Calculated density and volume per atom for crystals of space group P2_13

Entries: 14 crystals of space group P2_13. Columns: density and volume per atom, as calculated with SevenNet-0 in SevenNet. The mean atomic mass follows directly from the formula and is not a calculated value.

```
crystal,density (g/cm³),volume per atom (Å³),mean atomic mass (u)
PtBiTe,11.441,25.722,177.22
PtSi,12.236,15.143,111.58
AlPt,12.408,14.860,111.03
OsSi,13.162,13.771,109.16
PdGe,9.125,16.292,89.53
HfSO,8.136,15.412,75.52
PdSi,7.735,14.437,67.25
NiGe,8.377,13.015,65.66
FeGe,8.410,12.684,64.24
MoSi,7.039,14.629,62.02
NiSi,6.276,11.481,43.39
AlNi,5.787,12.292,42.84
FeSi,6.335,10.999,41.97
CrSi,5.482,12.129,40.04
```

As a rule, though not without exceptions, a crystal with a higher mean atomic mass also has a larger volume per atom. Not every pair follows this. For PtSi the mean atomic mass is 111.58 u, for PdGe it is 89.53 u, yet the volume per atom of PtSi, at 15.143 Å³, is smaller than the 16.292 Å³ of PdGe. The 3 crystals that contain platinum have a mean volume per atom of 18.575 Å³. The others average 13.376 Å³.